The surface energy and minimum direct gap of films with (001) faces

Listed below are 13 films with (001) faces together with their surface energy and minimum direct gap, as calculated with PBEsol using CP2K.

```
crystal	crystal structure	film	surface energy (J/m²)	minimum direct gap (eV)
MgF2(001)	rutile	10.7 Å	1.1	5.96
NaF(001)	rock salt	7.0 Å	0.3	5.71
LuScO3(001)	C2/m	11.7 Å	1.0	3.82
HfO2(001)	I4_1/amd	10.5 Å	1.4	3.81
ZrGeO4(001)	I4_1/a	10.5 Å	1.1	3.72
NaZnF3(001)	Pnma	10.8 Å	0.5	3.64
MgWO4(001)	P2/c	7.4 Å	1.3	2.91
HfTiO4(001)	P2/c	10.1 Å	1.2	2.21
ZrNF(001)	P2_1/c	7.9 Å	2.1	1.72
TiO2(001)	I4_1/amd	19.1 Å	1.2	1.72
Ba2PbO4(001)	I4/mmm	19.9 Å	0.6	1.37
PbS(001)	rock salt	12.0 Å	0.3	1.16
SnO2(001)	rutile	4.8 Å	2.1	0.48
```

Within this set, the surface energy does not follow the minimum direct gap in any clear way.